**Phosphorus-doped crystals: density of states near the Fermi level and distance to the site's neighbours**

Below are GFN1-xTB results for 9 phosphorus-doped crystals. The calculations were run in tblite and give the density of states near the Fermi level and distance to the site's neighbours of each crystal.

| crystal | crystal structure | defect | DOS within 0.4 eV of the Fermi level (states/eV per atom) | mean distance to neighbours (Å) |
|---|---|---|---|---|
| Si3Ge2C | P3m1 | P-doped, +2.25% biaxial strain in the (0001) plane, cell of 24 atoms | 0.163 | 2.2749 |
| Si3C | P-4m2 | P-doped, +1.2% biaxial strain in the (001) plane, cell of 32 atoms | 0.127 | 2.2973 |
| TiNbS4 | Cmmm | P-doped, cell of 24 atoms | 0.874 | 2.4184 |
| Si2Ge5Sn | P3m1 | P-doped, cell of 32 atoms | 0.154 | 2.4789 |
| Ge15Sn | Cm | P-doped, cell of 32 atoms | 0.139 | 2.5064 |
| Si2Ge7Sn | R3m | P-doped, cell of 30 atoms | 0.147 | 2.5153 |
| Ge | diamond | P-doped, cell of 32 atoms | 0.140 | 2.5174 |
| Ge9Sn | R3m | P-doped, cell of 30 atoms | 0.147 | 2.5344 |
| TaMo3S8 | Pmm2 | P-doped, cell of 24 atoms | 0.301 | 2.5375 |

Of all crystals listed, P-doped TaMo3S8 has the largest distance to the site's neighbours (2.5375 Å). P-doped Si3Ge2C has the smallest distance to the site's neighbours (2.2749 Å). Distance to the site's neighbours and density of states near the Fermi level show no clear relation in this table. The 4 crystals that contain silicon have a mean distance to the site's neighbours of 2.3916 Å. For the others, the mean is 2.5028 Å.